**Calculated density and mean nearest-neighbour distance of crystals of two elements**

The table below lists the density and mean nearest-neighbour distance of 11 crystals of two elements, calculated with PET-OMAD-S in UPET 0.3.1. For clarity, the mean atomic mass is derived from the formula and is not a calculated result.

```
crystal  structure  density (g/cm³)  mean atomic mass (u)  mean nearest-neighbour distance (Å)
PdIr5        P-3m1            20.96                 177.9                                 2.69
BiTe3          R3m             7.96                 147.9                                 3.15
GeSb     CsCl type             7.28                  97.2                                 3.06
TiRh     CsCl type             8.67                  75.4                                 2.66
Cu3P      P6_3/mmc             7.51                  55.4                                 2.31
ZrTi5        P-62m             5.17                  55.1                                 2.88
Nb2S5         Pmmn             3.31                  49.4                                 2.27
Al3Ga2        Immm             4.42                  44.1                                 2.81
GeC           Iba2             6.14                  42.3                                 1.75
CaLi     CsCl type             1.28                  23.5                                 3.41
LiAl         Fd-3m             1.79                  17.0                                 2.74
```

Within this table, knowing the mean nearest-neighbour distance of a crystal tells one little about its density. At the upper end of the mean nearest-neighbour distance values is CaLi with 3.41 Å. At the lower end is GeC with 1.75 Å. Although the mean nearest-neighbour distance is almost identical for PdIr5 (2.69 Å) and TiRh (2.66 Å), the density differs markedly: 20.96 g/cm³ against 8.67 g/cm³.